Here we collect band gap and effective hole mass of 7 crystals that contain oxygen, each value calculated with LDA (VWN) using FLEUR. We take structures that were relaxed beforehand with HSE06, not with the method of these calculations.

| crystal | band gap (eV) | hole mass (mₑ) |
|---|---|---|
| V2Zn2O7 (C2/m) | 2.34 | 1.86 |
| TaAgO3 (cubic perovskite) | 1.53 | 1.64 |
| BaCaScTaO6 (F-43m) | 3.07 | 1.36 |
| Ca2ScTaO6 (Fm-3m) | 3.09 | 1.26 |
| BeO (P4_2/mnm) | 7.21 | 1.19 |
| CaSiO3 (cubic perovskite) | 3.90 | 0.86 |
| Bi2SeO2 (I4/mmm) | 0.37 | 0.46 |

We find no clear link between the band gap and the effective hole mass for these crystals.